Maximum atomic spin moment, work function and density of states near the Fermi level, films that contain vanadium

Table lists 7 films that contain vanadium with maximum atomic spin moment, work function and density of states near the Fermi level, calculated with WC in SIESTA. Crystal structures were relaxed with PBEsol before these calculations.

```
crystal       crystal structure                     film  max. spin moment of an atom (μB)  work function (eV)  DOS within 0.2 eV of the Fermi level (states/eV per atom)
TiVO4(100)              P-42_1m                    4.6 Å                              0.85                 5.1                                                      0.358
VO2(100)                      –   11 Å, O at the surface                              1.25                 5.7                                                      0.433
V5S2O8(100)                   –   11 Å, S at the surface                              1.26                 5.8                                                      0.443
HfVO4(100)              P-42_1m                    4.7 Å                              0.94                 4.7                                                      0.454
V5Se2O8(100)                  –  11 Å, Se at the surface                              1.31                 5.3                                                      0.468
V2FeRu(110)              P4/mmm                    8.3 Å                              1.40                 4.5                                                      1.076
VAlCo2(110)             Heusler                    4.0 Å                              0.01                 4.5                                                      1.242
```

V2FeRu(110) has the largest maximum atomic spin moment in the table, 1.40 μB. VAlCo2(110) has the smallest, 0.01 μB. No clear relation between maximum atomic spin moment and work function in this table.